Computed minimum direct gap and formation energy for crystals of four elements

The table lists the minimum direct gap and formation energy of 8 crystals of four elements, calculated with PBE in VASP 6.6.1.

```
crystal,structure,minimum direct gap (eV),formation energy (eV/atom)
MgTa2SnO8,Amm2,2.364,-2.317
Ti2SnPbO6,R32,1.121,-2.258
Zr2TiSnO8,I-42m,2.145,-2.809
PbSbBrO2,I4mm,2.107,-1.213
Ti2SiPbO6,P4/mmm,1.745,-2.042
MoSiH2O6,R-3,1.619,-1.515
Sr2ScS3F,I4mm,1.883,-2.290
ScGaIn3N5,R3m,0.329,-0.305
```

The formation energy is highest for ScGaIn3N5, at -0.305 eV/atom, and lowest for Zr2TiSnO8, at -2.809 eV/atom. In most cases, the higher the formation energy, the smaller the minimum direct gap. PbSbBrO2 runs against this trend: its formation energy is higher than that of Ti2SnPbO6 (-1.213 eV/atom against -2.258 eV/atom), yet its minimum direct gap is larger (2.107 eV against 1.121 eV). For the 3 crystals that contain tin, the mean formation energy comes to -2.461 eV/atom. The other crystals average -1.473 eV/atom.